Computed band gaps for crystals of space group Pmm2

I calculated the band gaps of 6 crystals of space group Pmm2 with evGW0@r2SCAN in VASP 6.6.1 and list the results in the table below. The structures used here had been relaxed beforehand with HSE06, a different method. Note on the mass column: these values follow from the formulas and were not computed.

| crystal | band gap (eV) | mean atomic mass (u) |
|---|---|---|
| GaInAsP | 1.235 | 72.61 |
| BaTi2PbO6 | 4.423 | 53.63 |
| AlGaAsP | 2.049 | 50.65 |
| GaBAsP | 0.994 | 46.61 |
| BaSrTi2O6 | 4.276 | 41.67 |
| BaCaTi2O6 | 4.410 | 36.91 |

No consistent trend links the mean atomic mass to the band gap among these crystals.